Each row of the table is one of 8 crystals of three elements. The columns give the maximum zone-centre phonon frequency without LO shift, bulk modulus, Young's modulus and volume per atom. All entries were obtained with PBE in the unnamed plane-wave code. Volumes from PBE tend to be slightly larger than measured ones. The densities come out slightly too low as a result.

| crystal | structure | max. phonon at Γ, no LO shift (cm⁻¹) | bulk modulus (GPa) | Young's modulus (GPa) | volume per atom (Å³) |
|---|---|---|---|---|---|
| ZnAg6Si | Pmm2 | 233 | 92 | 75 | 17.105 |
| Ge3Sn3As8 | R3 | 243 | 35 | 39 | 26.103 |
| Al2AsP | R-3m | 316 | 91 | 121 | 17.436 |
| TiAl6Mo | C2/m | 362 | 123 | 230 | 15.439 |
| LaClO | P4/nmm | 447 | 68 | 83 | 19.908 |
| AlIn6N7 | C2/m | 547 | 164 | 243 | 12.436 |
| HfSe2O6 | P2_1/c | 889 | 28 | 45 | 16.901 |
| MnCO3 | R-3c | 1366 | 97 | 108 | 10.508 |

The largest volume per atom in the table belongs to Ge3Sn3As8, with 26.103 Å³. The smallest belongs to MnCO3, with 10.508 Å³. Crystals with a higher bulk modulus mostly have a smaller volume per atom. Al2AsP and HfSe2O6 go against this tendency. Al2AsP has the higher bulk modulus, 91 GPa against 28 GPa. Yet its volume per atom is larger, 17.436 Å³ against 16.901 Å³.